The following 18 crystals of space group P2_1/c are listed with their density, volume per atom and band gap, as calculated in the unnamed plane-wave code with PBEsol. Unlike the other values, the mean atomic mass is not computed. It is derived from the formula.

\begin{tabular}{lrrrr}
\hline
crystal & density (g/cm³) & volume per atom (Å³) & band gap (eV) & mean atomic mass (u) \\
\hline
V2O5 & 3.101 & 13.9 & 1.527 & 25.98 \\
MgSiO3 & 3.192 & 10.4 & 4.678 & 20.08 \\
CaBeO4 & 3.373 & 9.3 & 2.271 & 18.85 \\
ZnP4 & 3.542 & 17.7 & 0.000 & 37.86 \\
Na2PdF4 & 3.896 & 13.9 & 1.196 & 32.63 \\
CdP4 & 3.911 & 20.1 & 0.156 & 47.26 \\
LiAgF4 & 3.945 & 13.4 & 1.622 & 31.80 \\
BeCuN & 4.825 & 9.9 & 0.439 & 28.86 \\
HgP4 & 5.173 & 20.8 & 0.433 & 64.90 \\
I2O5 & 5.245 & 15.1 & 2.656 & 47.69 \\
Sb2O5 & 6.645 & 11.5 & 0.436 & 46.22 \\
RuAsS & 7.239 & 15.9 & 0.987 & 69.35 \\
RuPSe & 7.280 & 16.0 & 0.313 & 70.34 \\
FeAsSe & 7.607 & 15.3 & 0.542 & 69.91 \\
ZrHfSi2 & 7.969 & 17.0 & 0.000 & 81.47 \\
HfO2 & 10.198 & 11.4 & 3.967 & 70.16 \\
NiPtGe2 & 11.319 & 14.6 & 0.000 & 99.76 \\
WO2 & 12.123 & 9.9 & 0.000 & 71.95 \\
\hline
\end{tabular}

In most cases, the higher the mean atomic mass, the higher the density. Against the tendency: mean atomic mass 37.86 u for ZnP4 and 28.86 u for BeCuN, density 3.542 g/cm³ and 4.825 g/cm³. The density of ZnP4 is thus lower despite its higher mean atomic mass. The density of ZnP4 is below that of BeCuN while its mean atomic mass is higher. Density is mean atomic mass divided by volume per atom, and the atoms of ZnP4 take up more room (17.7 Å³ against 9.9 Å³). Density ranges from 3.101 g/cm³ for V2O5 to 12.123 g/cm³ for WO2.